# Table of density and mean nearest-neighbour distance for crystals that contain germanium

The following density and mean nearest-neighbour distance of 14 crystals that contain germanium were calculated with UPET at the PET-OMAD-S+D3(BJ) level. Unlike the other columns, the mean atomic mass follows directly from the formula.

```
crystal    structure  mean atomic mass (u)  density (g/cm³)  mean nearest-neighbour distance (Å)
SiGe3O8         C2/m                    31              5.8                               1.8197
ZnGeP2         I-42d                    50              4.3                               2.3149
HfGe3O8         Cmmm                    44              7.2                               1.9073
Sc2TiGeO6         R3                    31              4.4                               1.9860
HfGeO4        I4_1/a                    53              8.6                               1.8306
Si2GeO6         C222                    25              2.9                               1.6274
Si3GeO8         Cmmm                    24              4.8                               1.7767
Si3GeO8         Immm                    24              4.8                               1.7746
ZrGe2N4          R3m                    42              6.3                               1.9684
Ca2GeO4       I4/mmm                    31              4.5                               1.9650
ZrGeO4        I4_1/a                    38              6.2                               1.8332
Si5GeN8           Pm                    23              3.6                               1.7357
Si3GeO8         C2/m                    24              4.9                               1.7731
SiGeO4          Cmmm                    27              5.4                               1.8010
```

The mean atomic mass tends to follow the mean nearest-neighbour distance: a larger mean nearest-neighbour distance usually comes with a higher mean atomic mass. Compare Sc2TiGeO6 with HfGeO4: the mean nearest-neighbour distance is 1.9860 Å against 1.8306 Å, while the mean atomic mass is 31 u against 53 u, so the mean atomic mass of Sc2TiGeO6 is lower despite its larger mean nearest-neighbour distance.

HfGeO4 and ZrGeO4 have nearly the same mean nearest-neighbour distance (1.8306 Å and 1.8332 Å) but clearly different mean atomic masses (53 u and 38 u). Among these crystals, the largest mean nearest-neighbour distance belongs to ZnGeP2 and the smallest mean nearest-neighbour distance to Si2GeO6.